## Crystals with the diamond structure and their calculated lattice parameter a and density

This table gives the lattice parameter a and density of 11 crystals with the diamond structure, as obtained from PBEsol calculations carried out in the unnamed plane-wave code.

| crystal | a (Å) | density (g/cm³) |
|---|---|---|
| Re | 5.59 | 14.13 |
| Ta | 6.00 | 11.11 |
| Pd | 5.68 | 7.69 |
| Ag | 6.04 | 6.51 |
| Ni | 5.01 | 6.21 |
| Sn | 6.54 | 5.64 |
| Cr | 5.01 | 5.50 |
| Ge | 5.68 | 5.28 |
| Zr | 6.14 | 5.24 |
| Ba | 7.40 | 4.49 |
| Ti | 5.52 | 3.78 |

No clear trend links the lattice parameter a to the density in this table.